For 8 crystals of space group P31m, the Young's modulus, Poisson's ratio, Debye temperature and longitudinal speed of sound listed here were obtained from calculations with PBEsol, carried out in VASP 6.6.1.

| crystal | Young's modulus (GPa) | Poisson's ratio | elastic Debye temperature (K) | longitudinal speed of sound (km/s) |
|---|---|---|---|---|
| Li5AgI6 | 13.2 | 0.3752 | 117.3 | 2.481 |
| CdHg5Te6 | 36.5 | 0.3530 | 137.6 | 2.809 |
| CdHg5Se6 | 38.3 | 0.3751 | 148.0 | 3.026 |
| Hg6TeS5 | 40.8 | 0.3777 | 155.8 | 3.133 |
| Mg3ZnCd2Te6 | 35.6 | 0.3514 | 173.9 | 3.470 |
| Mg6Te5Se | 31.6 | 0.3618 | 186.3 | 3.794 |
| SiSn5C6 | 245.3 | 0.2230 | 527.9 | 6.592 |
| Al6AsN5 | 236.2 | 0.2642 | 742.5 | 9.055 |

The sequence of the crystals by Debye temperature and their sequence by longitudinal speed of sound agree throughout. At the upper end of the range in longitudinal speed of sound stands Al6AsN5, with 9.055 km/s. At the lower end stands Li5AgI6, with 2.481 km/s.